# Computed density, formation energy and volume per atom of selected crystals of space group P4mm that contain antimony

The following table gives calculated density, formation energy and volume per atom for 11 crystals of space group P4mm that contain antimony. The calculations used PBE and were carried out with GPAW. Unlike the other columns, the mean atomic mass is obtained from the formula alone.

```
crystal     density (g/cm³)  formation energy (eV/atom)  mean atomic mass (u)  volume per atom (Å³)
CeTi2Ge2Sb             6.42                      −0.433                    84                  21.7
CeTi2Ga2Sb             6.36                      −0.284                    83                  21.6
NaNbSb2O6              5.05                      −1.656                    46                  15.0
Ag4SbAs                8.52                       0.095                   105                  20.4
CeTi2Si2Sb             5.56                      −0.414                    69                  20.6
SrHfCu2Sb4             7.76                      −0.364                   110                  23.6
Ge3Sb5                 6.30                       0.154                   103                  27.3
Ca2Hg2SbAs             5.81                      −0.549                   113                  32.3
CeTi2Sn2Sb             6.40                      −0.262                    99                  25.7
Zn2GeSbP               5.25                       0.185                    71                  22.5
Ca2Li2SbAs             2.69                      −0.707                    48                  29.9
```

The mean atomic mass and the density broadly increase together: where the mean atomic mass is higher, the density is usually higher. One case that departs from this is Ca2Hg2SbAs, whose mean atomic mass of 113 u exceeds the 84 u of CeTi2Ge2Sb, while its density of 5.81 g/cm³ is lower than the 6.42 g/cm³ of CeTi2Ge2Sb.

That Ca2Hg2SbAs is less dense than CeTi2Ge2Sb while having heavier atoms is explained by the space they occupy. Each atom of Ca2Hg2SbAs takes up 32.3 Å³, against 21.7 Å³ in CeTi2Ge2Sb. Within the table, the density is highest for Ag4SbAs, at 8.52 g/cm³, and lowest for Ca2Li2SbAs, at 2.69 g/cm³.